The table lists the minimum direct gap, ionisation energy and electron affinity of 11 films that contain phosphorus, as calculated with r2SCAN in VASP 6.6.1. All structures had previously been relaxed using PBE.

| crystal | crystal structure | film | minimum direct gap (eV) | ionisation energy (eV) | electron affinity (eV) |
|---|---|---|---|---|---|
| AuPS4(100) | I-4 | 6.6 Å | 1.478 | 6.469 | 5.2 |
| Ga5As2P3(100) | I-4m2 | 5.9 Å | 1.074 | 5.413 | 4.8 |
| Ga2In3P5(100) | I-4m2 | 6.1 Å | 1.154 | 5.376 | 4.7 |
| Ga5Sb2As2P(100) | Imm2 | 6.3 Å | 0.755 | 5.148 | 4.6 |
| Al2AsP(11-20) | R3m | 11.9 Å | 1.825 | 5.774 | 4.3 |
| Al5As2P3(11-20) | R3m | 7.9 Å | 1.800 | 5.854 | 4.3 |
| In5As2P3(11-20) | R3m | 8.6 Å | 1.339 | 5.339 | 4.0 |
| GaIn2SbP2(11-20) | P3m1 | 4.3 Å | 1.979 | 5.473 | 3.6 |
| In5As4P(100) | I-4m2 | 4.3 Å | 1.754 | 5.369 | 3.6 |
| Al2PN(11-20) | P3m1 | 7.0 Å | 1.964 | 5.537 | 3.6 |
| Li2AgP(0001) | P6_3/mmc | 3.8 Å | 0.289 | 1.899 | 1.6 |

In general, the ionisation energy is higher where the minimum direct gap is larger. An exception is seen for GaIn2SbP2(11-20) and AuPS4(100): GaIn2SbP2(11-20) has the larger minimum direct gap of the two (1.979 eV against 1.478 eV), yet its ionisation energy is lower (5.473 eV against 6.469 eV). Among the listed crystals, 3 contain aluminium. Their mean minimum direct gap is 1.863 eV, compared with 1.228 eV for the rest. The minimum direct gap is largest for GaIn2SbP2(11-20) and smallest for Li2AgP(0001), with values of 1.979 eV and 0.289 eV respectively.